Using VASP at the r2SCAN level, we obtain the volume per atom and extinction coefficient at 193 nm for 6 crystals of space group C2. The table below summarizes them.

```
crystal        volume per atom (Å³)  extinction coefficient at 193 nm
Mg3BeGe4P8                    20.89                             2.504
Mo3Si4Ge2                     13.89                             3.652
MgBe3Ge4P8                    18.60                             2.794
Mg2Ag4GeSnSe8                 26.56                             1.784
W2Mo4Si3                      17.64                             2.614
NaAl2Ag3B2S8                  18.89                             1.438
```

For the volume per atom, Mg2Ag4GeSnSe8 marks the upper end of the table at 26.56 Å³, and Mo3Si4Ge2 marks the lower end at 13.89 Å³. The table shows a general tendency for the extinction coefficient at 193 nm to drop as the volume per atom grows. Mg3BeGe4P8 and NaAl2Ag3B2S8 depart from the trend. With a volume per atom of 20.89 Å³, Mg3BeGe4P8 exceeds NaAl2Ag3B2S8 (18.89 Å³), yet the extinction coefficient at 193 nm of Mg3BeGe4P8, 2.504, is higher than that of NaAl2Ag3B2S8, 1.438. If we separate the 3 crystals that contain magnesium from the rest, their mean volume per atom is 22.02 Å³, against 16.81 Å³ for the remainder. The volume per atom hardly separates MgBe3Ge4P8 from NaAl2Ag3B2S8 (18.60 Å³ against 18.89 Å³), but the extinction coefficient at 193 nm does: 2.794 for MgBe3Ge4P8, 1.438 for NaAl2Ag3B2S8. Not every crystal in this set is known to be makeable, since calculations of this kind do not decide the question. Some exist only on paper.